For 11 crystals that contain arsenic I calculated the minimum direct gaps with GLLB-SC, using GPAW. The results are in the table below. All structures come from an earlier relaxation with r2SCAN. I took the mean atomic mass straight from the formula, not from the calculations.

<table>
<tr><th>crystal</th><th>structure</th><th>mean atomic mass (u)</th><th>minimum direct gap (eV)</th></tr>
<tr><td>RbAsF6</td><td>R-3</td><td>34.3</td><td>9.5</td></tr>
<tr><td>BAs</td><td>zinc blende</td><td>42.9</td><td>3.9</td></tr>
<tr><td>AlAs</td><td>zinc blende</td><td>51.0</td><td>3.3</td></tr>
<tr><td>Al2AsP</td><td>P3m1</td><td>40.0</td><td>3.2</td></tr>
<tr><td>GaAl3As4</td><td>P-43m</td><td>56.3</td><td>2.1</td></tr>
<tr><td>Ga2AsP</td><td>P3m1</td><td>61.3</td><td>1.7</td></tr>
<tr><td>Ga3As2P</td><td>I-4m2</td><td>65.0</td><td>1.6</td></tr>
<tr><td>AlGa2As3</td><td>P3m1</td><td>65.2</td><td>1.4</td></tr>
<tr><td>Si3As4</td><td>P-43m</td><td>54.8</td><td>1.0</td></tr>
<tr><td>GaAs</td><td>zinc blende</td><td>72.3</td><td>1.0</td></tr>
<tr><td>AlIn3As4</td><td>P-43m</td><td>83.9</td><td>0.8</td></tr>
</table>

Where the minimum direct gap is larger, the mean atomic mass is usually lower. One case against the trend: for Ga3As2P the minimum direct gap is 1.6 eV and the mean atomic mass is 65.0 u, for Si3As4 the minimum direct gap is 1.0 eV and the mean atomic mass is 54.8 u. The larger minimum direct gap here comes with the higher mean atomic mass.

Of all entries, RbAsF6 has the largest minimum direct gap, at 9.5 eV, and AlIn3As4 has the smallest, at 0.8 eV. In the series BAs 3.9 eV, AlAs 3.3 eV, GaAs 1.0 eV, only one element changes, moving down its group, and the minimum direct gap goes down every time.